**Table of shear modulus, Debye temperature, density and maximum zone-centre phonon frequency without LO shift for crystals that contain strontium**

MACE 0.3.16 was used to calculate shear modulus, Debye temperature, density and maximum zone-centre phonon frequency without LO shift at the MACE-MPA-0 level for 11 crystals that contain strontium, and the table reports the values obtained. The calculations leave open whether every crystal here can be made. Several may exist only on paper.

```
crystal            structure  shear modulus (GPa)  elastic Debye temperature (K)  density (g/cm³)  max. phonon at Γ, no LO shift (cm⁻¹)
SrCaHf2O6             P4/mmm                 89.1                         494.55            6.887                                 824.8
Sr2MnInO5F              Pmmm                 64.9                         478.70            5.448                                 757.2
Sr2ZrNbO6               P4/m                 75.4                         513.95            5.417                                 620.8
BaSrHf2O6              Fm-3m                 98.7                         483.23            7.744                                 794.1
Sr2Hf3PbO9            P4/mmm                 93.0                         458.60            8.248                                 799.8
BaSrTiNbO6              Pmmm                 86.7                         543.02            5.737                                 584.8
SrGa2O4                   Cc                 35.9                         375.78            4.561                                 721.4
Sr2MnAlO5F              Pmmm                 96.0                         629.93            5.129                                 545.9
SrPbSe2                 R-3m                 24.4                         211.09            6.071                                 139.4
SrRu2PbO6               Amm2                 50.7                         365.16            7.769                                 511.1
SrSiO3      cubic perovskite                146.5                         793.49            5.400                                 594.2
```

In general, where the Debye temperature is higher, the shear modulus is higher too. Sr2ZrNbO6 and Sr2Hf3PbO9 deviate from this tendency. Sr2ZrNbO6 has the higher Debye temperature of the two (513.95 K against 458.60 K), yet its shear modulus is lower than that of Sr2Hf3PbO9 (75.4 GPa against 93.0 GPa). Of the crystals in the table, 3 contain lead. Their mean Debye temperature is 344.95 K, compared with 539.08 K for the others.